## Maximum zone-centre phonon frequency without LO shift, band gap and density of crystals that contain selenium

For 10 crystals that contain selenium, the table gives the maximum zone-centre phonon frequency without LO shift, band gap and density as calculated with PBEsol using VASP.

```
crystal	max. phonon at Γ, no LO shift (cm⁻¹)	band gap (eV)	density (g/cm³)
OsSe2 (rutile)	311.88	0.000	9.598
CdPb3Se4 (R-3m)	152.85	0.325	8.134
RhSe2 (Pa-3)	235.41	0.000	8.058
AuSbSe2 (P3m1)	203.17	0.000	6.950
Cu2ZnSnSe4 (I-42m)	222.90	0.000	5.728
YAlSe3 (R-3c)	318.78	0.692	5.259
P2SeO2 (I4/mmm)	481.96	0.000	4.703
BeCdSeS (R3m)	580.65	1.859	4.668
Mg5ZnSe6 (C2/m)	323.12	0.973	4.589
CdSe4S (Pmn2_1)	430.49	0.705	3.904
```

At 580.65 cm⁻¹, the maximum zone-centre phonon frequency without LO shift of BeCdSeS is the highest in the table. That of CdPb3Se4, at 152.85 cm⁻¹, is the lowest. Where the density is higher, the maximum zone-centre phonon frequency without LO shift is usually lower.

OsSe2 runs against this: its density is higher than that of AuSbSe2 (9.598 g/cm³ against 6.950 g/cm³), yet its maximum zone-centre phonon frequency without LO shift is higher (311.88 cm⁻¹ against 203.17 cm⁻¹). A near match in density (4.668 g/cm³ for BeCdSeS, 4.589 g/cm³ for Mg5ZnSe6) comes with a clear gap in maximum zone-centre phonon frequency without LO shift (580.65 cm⁻¹ against 323.12 cm⁻¹).